# Computed density of states near the Fermi level, formation energy and volume per atom of crystals that contain nitrogen

Let's look at 11 crystals that contain nitrogen. We use VASP with rev-vdW-DF2 to calculate their density of states near the Fermi level, formation energy and volume per atom, and the table sums them up.

| crystal | structure | DOS within 0.2 eV of the Fermi level (states/eV per atom) | formation energy (eV/atom) | volume per atom (Å³) |
|---|---|---|---|---|
| AlAuIN | R3m | 0.3 | -0.3191 | 20.511 |
| AlSbPN | P3m1 | 0.2 | -0.2307 | 19.472 |
| SiPbN2 | P-6m2 | 0.6 | 0.9983 | 16.366 |
| VFeN2Cl2 | P-6m2 | 0.4 | -0.4736 | 15.295 |
| HfNbCr2N2 | P4mm | 0.4 | -1.0368 | 11.477 |
| NiBN2 | P-6m2 | 0.4 | 0.2493 | 11.265 |
| BSbN2 | R3m | 0.2 | 0.2507 | 10.782 |
| CoBN2 | P-6m2 | 0.4 | 0.0894 | 10.776 |
| WMoN2 | Pmm2 | 0.5 | -0.4051 | 10.191 |
| MoN | P6_3/mmc | 0.4 | -0.6007 | 10.007 |
| BeSiN2 | P-6m2 | 0.1 | -0.2882 | 9.575 |

Sorting by formation energy doesn't sort the crystals by volume per atom in any clear way. SiPbN2 has the highest formation energy in the table, 0.9983 eV/atom, and HfNbCr2N2 has the lowest, -1.0368 eV/atom.